Calculations with MACE-MPA-0+D3(BJ) in MACE gave the change in volume per atom and distance to the site's neighbours of 13 point defects in crystals that contain nitrogen, which are collected in the table.

```
crystal,crystal structure,defect,change in volume (%),mean distance to neighbours (Å)
Sc3AlInN5,R3m,6.67% O,-0.3,2.2894
GaIn2N3,P3m1,"O-doped, cell of 36 atoms",-0.2,2.1589
AlGaPN,P3m1,"Si-doped, cell of 36 atoms",-0.2,2.3294
Al3BN4,Cmc2_1,"Fe-doped, cell of 48 atoms",0.0,1.9560
Ge3N4,I-43d,"C-doped, cell of 28 atoms",0.5,1.8967
Al2GaInN4,P3m1,"Mg-doped, cell of 32 atoms",0.6,2.0476
BaSi6N8,Imm2,6.25% C,0.7,1.7554
MgZnSi2N4,Pc,"C-doped, cell of 32 atoms",0.8,1.7881
MgSiN2,Pna2_1,12.5% O,1.4,1.8599
GaN,zinc blende,"Pb-doped, cell of 54 atoms",1.9,2.1648
Sc2InN3,C2/m,25% Pb,2.6,2.4091
Y2Sc2InN5,R-3m,6.67% Se,4.1,2.5507
BN,zinc blende,12.5% Zn,9.9,1.7846
```

The change in volume per atom does not follow the distance to the site's neighbours in any evident way here. BaSi6N8 with 6.25% C and BN with 12.5% Zn have nearly the same distance to the site's neighbours (1.7554 Å and 1.7846 Å) but clearly different values of change in volume per atom (0.7 % and 9.9 %). The largest change in volume per atom in the table is that of BN with 12.5% Zn, at 9.9 %, and the smallest is that of Sc3AlInN5 with 6.67% O, at −0.3 %.